This table covers band gaps for 11 crystals that contain selenium. The numbers come from calculations. They were run in FLEUR with PBEsol. The structures came from an earlier relaxation. That relaxation used r2SCAN. One column is not computed: the mean atomic mass. It is taken from the formula.

| crystal | structure | band gap (eV) | mean atomic mass (u) |
|---|---|---|---|
| Pb2SeS | P4/mmm | 0.21 | 131.36 |
| Sn5Te4Se | I4/mmm | 0.00 | 118.29 |
| Cd5Te4Se | I-4 | 0.50 | 115.14 |
| BaSe | rock salt | 1.93 | 108.15 |
| LaAg2BiSe2O2 | P4mm | 0.31 | 94.20 |
| PdSe | NiAs type | 0.00 | 92.70 |
| Cd4Se3S | P3m1 | 0.53 | 89.83 |
| Ga2CdSe4 | I-4 | 1.37 | 81.11 |
| Sn6SeS5 | P2/m | 0.00 | 79.29 |
| TiSe2 | rutile | 0.00 | 68.60 |
| Mg2SeS | P-4m2 | 2.71 | 39.91 |

The mean atomic mass and the band gap show no clear relation in this table.

Measured band gaps are usually larger than those from PBEsol.